The table lists the effective electron mass, electronic permittivity and band gap of 11 crystals that contain oxygen, calculated with AK13 in VASP. These calculations use structures previously relaxed with r2SCAN. Unlike the other columns, the mean atomic mass comes from the formula alone.

```
crystal    structure  electron mass (mₑ)  mean atomic mass (u)  electronic relative permittivity  band gap (eV)
Ca2MgO3        P-3m1               0.891                 25.41                             3.278          5.278
Ca2ZnO3        P-3m1               0.590                 32.26                             3.760          4.344
Ca3HfSnO7       I4mm               0.660                 44.12                             3.630          4.237
LiAl2AgO4      P-6m2               2.348                 29.10                             3.667          2.905
Ba2Ag2O3        C2/m               0.869                 76.91                             3.832          2.813
Ba2Cu2O3        C2/m               1.066                 64.25                             3.863          2.805
ScSbO4          Cmmm               0.448                 38.45                             4.024          2.591
Ba2CuAgO3         Cm               0.991                 70.58                             3.849          2.491
ScPO4           Cmmm               0.675                 23.32                             4.059          2.200
ScAsO4          Cmmm               0.444                 30.65                             4.282          1.865
Al2AgAuO4      P-6m2               0.592                 52.85                             5.938          0.884
```

Al2AgAuO4 has the highest electronic permittivity, 5.938, and Ca2MgO3 the lowest, 3.278. A larger band gap tends to go with a lower electronic permittivity. Against this tendency, Ca2ZnO3 has a larger band gap than Ca3HfSnO7 (4.344 eV against 4.237 eV) and yet a higher electronic permittivity (3.760 against 3.630). Averaged over the 3 crystals that contain calcium, the electronic permittivity is 3.556, against 4.189 for the others. In the series ScPO4 4.059, ScAsO4 4.282, ScSbO4 4.024, one element moves down its group, but the electronic permittivity does not change in one direction throughout.

Such calculations leave open whether all of these crystals can be made. Several exist only on paper.